**Basal-plane phonon-limited resistivity at 300 K, elastic constant C11 and density of states near the Fermi level of crystals that contain carbon**

The table lists 10 crystals that contain carbon. For each, it gives the basal-plane phonon-limited resistivity at 300 K, elastic constant C11 and density of states near the Fermi level. All values were calculated with PBEsol in the unnamed code.

| crystal | structure | basal-plane phonon-limited resistivity at 300 K (μΩ cm) | C11 (GPa) | DOS within 0.2 eV of the Fermi level (states/eV per atom) |
|---|---|---|---|---|
| Ta2Nb2CN3 | P3m1 | 42.8 | 557.6 | 0.52 |
| Nb3CN | R3m | 40.5 | 463.7 | 0.53 |
| TaMoC2 | P-3m1 | 36.5 | 542.9 | 0.56 |
| Ta2C | P-31m | 33.4 | 477.9 | 0.37 |
| V2W3C5 | P-6m2 | 30.8 | 624.6 | 0.53 |
| Nb6CN2 | P-31m | 26.1 | 435.9 | 0.36 |
| HfTaAlC | P-6m2 | 23.6 | 336.6 | 0.33 |
| TaNbC | P3m1 | 22.6 | 464.5 | 0.30 |
| Ta2Nb2CN | P3m1 | 20.7 | 458.4 | 0.38 |
| Ta2NbC3 | I4/mmm | 14.1 | 643.4 | 0.28 |

Compare the density of states near the Fermi level with the basal-plane phonon-limited resistivity at 300 K. Crystals with a higher density of states near the Fermi level mostly have a higher basal-plane phonon-limited resistivity at 300 K too. This is a tendency, not a rule. Not every pair fits. TaMoC2 has the higher density of states near the Fermi level, 0.56 states/eV per atom compared with 0.52 states/eV per atom for Ta2Nb2CN3. Its basal-plane phonon-limited resistivity at 300 K, 36.5 μΩ cm, is lower than the 42.8 μΩ cm of Ta2Nb2CN3. TaMoC2 has the highest density of states near the Fermi level in the table, at 0.56 states/eV per atom. Ta2NbC3 has the lowest, at 0.28 states/eV per atom.